# Calculated minimum optical phonon frequency, maximum zone-centre phonon frequency without LO shift and mean nearest-neighbour distance of crystals that contain oxygen

Calculations with SevenNet-0 in SevenNet gave the minimum optical phonon frequency, maximum zone-centre phonon frequency without LO shift and mean nearest-neighbour distance of 15 crystals that contain oxygen, which are listed here. The mean atomic mass in the table is taken from the chemical formula, not from the calculations.

```json
[
  {"crystal": "CaAlAsO (P6_3mc)", "min. optical phonon at Γ (cm⁻¹)": 61.6, "max. phonon at Γ, no LO shift (cm⁻¹)": 695.6, "mean nearest-neighbour distance (Å)": 2.0940, "mean atomic mass (u)": 39.50},
  {"crystal": "AlInO3 (I4/mcm)", "min. optical phonon at Γ (cm⁻¹)": -243.3, "max. phonon at Γ, no LO shift (cm⁻¹)": 878.4, "mean nearest-neighbour distance (Å)": 1.9615, "mean atomic mass (u)": 37.96},
  {"crystal": "LuGaAg2O4 (C2/m)", "min. optical phonon at Γ (cm⁻¹)": 61.3, "max. phonon at Γ, no LO shift (cm⁻¹)": 614.5, "mean nearest-neighbour distance (Å)": 2.0798, "mean atomic mass (u)": 65.55},
  {"crystal": "Mg2Ti3GaO8 (R-3m)", "min. optical phonon at Γ (cm⁻¹)": -40.6, "max. phonon at Γ, no LO shift (cm⁻¹)": 601.0, "mean nearest-neighbour distance (Å)": 2.0049, "mean atomic mass (u)": 27.85},
  {"crystal": "TaFePb2O6 (P4/mmm)", "min. optical phonon at Γ (cm⁻¹)": -103.4, "max. phonon at Γ, no LO shift (cm⁻¹)": 650.2, "mean nearest-neighbour distance (Å)": 2.1416, "mean atomic mass (u)": 74.72},
  {"crystal": "CaZr4O8 (R-3m)", "min. optical phonon at Γ (cm⁻¹)": 37.3, "max. phonon at Γ, no LO shift (cm⁻¹)": 433.8, "mean nearest-neighbour distance (Å)": 2.1859, "mean atomic mass (u)": 41.00},
  {"crystal": "Sr4RuSbO8 (C2/m)", "min. optical phonon at Γ (cm⁻¹)": 61.7, "max. phonon at Γ, no LO shift (cm⁻¹)": 630.6, "mean nearest-neighbour distance (Å)": 2.1424, "mean atomic mass (u)": 50.09},
  {"crystal": "ZnIn4HgO8 (F-43m)", "min. optical phonon at Γ (cm⁻¹)": 66.3, "max. phonon at Γ, no LO shift (cm⁻¹)": 561.7, "mean nearest-neighbour distance (Å)": 2.1641, "mean atomic mass (u)": 60.95},
  {"crystal": "MgZn3Cd2O6 (C222)", "min. optical phonon at Γ (cm⁻¹)": 81.2, "max. phonon at Γ, no LO shift (cm⁻¹)": 508.9, "mean nearest-neighbour distance (Å)": 2.0443, "mean atomic mass (u)": 45.10},
  {"crystal": "NaSbSeO (R3m)", "min. optical phonon at Γ (cm⁻¹)": -118.2, "max. phonon at Γ, no LO shift (cm⁻¹)": 266.4, "mean nearest-neighbour distance (Å)": 2.5756, "mean atomic mass (u)": 59.93},
  {"crystal": "LiAgO (half-Heusler)", "min. optical phonon at Γ (cm⁻¹)": 123.2, "max. phonon at Γ, no LO shift (cm⁻¹)": 266.8, "mean nearest-neighbour distance (Å)": 2.3512, "mean atomic mass (u)": 43.60},
  {"crystal": "NbGeO3 (Amm2)", "min. optical phonon at Γ (cm⁻¹)": -139.7, "max. phonon at Γ, no LO shift (cm⁻¹)": 415.7, "mean nearest-neighbour distance (Å)": 1.9305, "mean atomic mass (u)": 42.71},
  {"crystal": "ScInO3 (P6_3/mmc)", "min. optical phonon at Γ (cm⁻¹)": 66.9, "max. phonon at Γ, no LO shift (cm⁻¹)": 598.8, "mean nearest-neighbour distance (Å)": 2.1058, "mean atomic mass (u)": 41.55},
  {"crystal": "Ti2SiGeO8 (C2/m)", "min. optical phonon at Γ (cm⁻¹)": 88.8, "max. phonon at Γ, no LO shift (cm⁻¹)": 787.0, "mean nearest-neighbour distance (Å)": 1.8564, "mean atomic mass (u)": 27.04},
  {"crystal": "KLiMn2O4 (Pmm2)", "min. optical phonon at Γ (cm⁻¹)": -91.5, "max. phonon at Γ, no LO shift (cm⁻¹)": 563.4, "mean nearest-neighbour distance (Å)": 2.0278, "mean atomic mass (u)": 27.49}
]
```

Within this set, the mean nearest-neighbour distance does not follow the minimum optical phonon frequency in any clear way. LiAgO shows the highest minimum optical phonon frequency, 123.2 cm⁻¹, while AlInO3 shows the lowest minimum optical phonon frequency, -243.3 cm⁻¹. A negative frequency in the phonon table stands for an imaginary mode and shows that the structure cannot be regarded as stable in this form.